### Overview of volume per atom and Fermi velocity for crystals of space group P-6m2

Here we collect 12 crystals of space group P-6m2 and their volume per atom and Fermi velocity. Every value was calculated with PBEsol, using VASP.

```
crystal   volume per atom (Å³)  mean Fermi velocity (×10⁵ m/s)
AlAg2Sn                 20.368                            11.0
LaAlGe                  22.846                             3.5
AlInAs2                 24.642                             4.7
CrBC                     7.252                             3.5
ZnCdAsCl                24.255                             4.1
Zn2SbI                  24.430                             7.0
Fe2CoPt                 12.304                             2.5
TbSnAs                  24.422                             1.1
Al3Pt                   15.628                             7.2
MnFe3                    9.912                             3.2
NbAlW                   16.427                             4.6
Ag3Ir                   15.786                             4.9
```

Sorting by volume per atom does not bring the Fermi velocity into any recognisable order. The volume per atom hardly differs between Zn2SbI (24.430 Å³) and TbSnAs (24.422 Å³). The Fermi velocity does, though: 7.0 ×10⁵ m/s for Zn2SbI, 1.1 ×10⁵ m/s for TbSnAs.